We calculate the volume per atom and minimum direct gap of 7 crystals of space group Pc that contain oxygen with r2SCAN in the unnamed plane-wave code, and the table below gives the results. We take the mean atomic mass from the formula, not from the calculations.

```json
[
  {"crystal": "LuTaO4", "mean atomic mass (u)": 70, "volume per atom (Å³)": 12.11, "minimum direct gap (eV)": 4.2},
  {"crystal": "TaAlO4", "mean atomic mass (u)": 45, "volume per atom (Å³)": 9.73, "minimum direct gap (eV)": 3.9},
  {"crystal": "ZrSnO4", "mean atomic mass (u)": 46, "volume per atom (Å³)": 11.82, "minimum direct gap (eV)": 3.9},
  {"crystal": "ZrTiO4", "mean atomic mass (u)": 34, "volume per atom (Å³)": 10.96, "minimum direct gap (eV)": 3.4},
  {"crystal": "TaAsP4O10", "mean atomic mass (u)": 34, "volume per atom (Å³)": 14.37, "minimum direct gap (eV)": 2.2},
  {"crystal": "TaSbP4O10", "mean atomic mass (u)": 37, "volume per atom (Å³)": 14.60, "minimum direct gap (eV)": 2.1},
  {"crystal": "TaBiP4O10", "mean atomic mass (u)": 42, "volume per atom (Å³)": 14.76, "minimum direct gap (eV)": 1.7}
]
```

We see minimum direct gap and volume per atom move in opposite directions in most rows: a crystal with a larger minimum direct gap usually has a smaller volume per atom. LuTaO4 and ZrTiO4 go against this tendency. The minimum direct gap of LuTaO4 is larger (4.2 eV against 3.4 eV), yet its volume per atom is larger (12.11 Å³ against 10.96 Å³). The series TaAsP4O10 14.37 Å³, TaSbP4O10 14.60 Å³, TaBiP4O10 14.76 Å³ replaces one element by the next one down the group, and each step raises the volume per atom.